The table below lists the volume per atom, refractive index at 589 nm and band gap of 6 crystals that contain calcium. I calculated all values with TM in VASP.

```
crystal,structure,volume per atom (Å³),refractive index at 589 nm,band gap (eV)
Ca4H7F,P-43m,13.081,2.0,1.1
CaF2,fluorite,13.460,1.5,6.9
CaH2,fluorite,13.029,2.1,0.2
CaHF,half-Heusler,13.304,1.7,4.6
Ca2ZrTiO6,P4/mmm,12.851,2.4,1.8
Ca4H3F5,P-43m,13.350,1.7,4.8
```

The highest refractive index at 589 nm in the table belongs to Ca2ZrTiO6, at 2.4, and the lowest to CaF2, at 1.5. I see a general tendency for the volume per atom to be smaller when the refractive index at 589 nm is higher. It is a tendency, not a law.